Crystals that contain mercury: band gaps

Below are the band gaps of 7 crystals that contain mercury. The values come from B3LYP calculations done in VASP 6.6.1, not from measurement. We did not relax the structures with the same method: that step was done with PBE. The mean atomic mass is not a result of the calculations. It follows directly from the formula.

```
crystal  structure  mean atomic mass (u)  band gap (eV)
Zn4HgS5      I-4m2                 62.24           2.53
ZnHgS2        P3m1                 82.52           1.68
CdHgS2        P3m1                 94.28           1.41
ZnHgSe2     P6_3mc                105.98           0.93
Hg4SeS3       P3m1                122.19           0.44
HgZnTe2      P-4m2                130.29           1.06
HgCdTe2      P-4m2                142.05           0.85
```

As a rule, the mean atomic mass tends to be lower where the band gap is larger. Against the tendency, the mean atomic mass of HgZnTe2 is higher than that of ZnHgSe2 (130.29 u against 105.98 u), even though HgZnTe2 has the larger band gap (1.06 eV against 0.93 eV).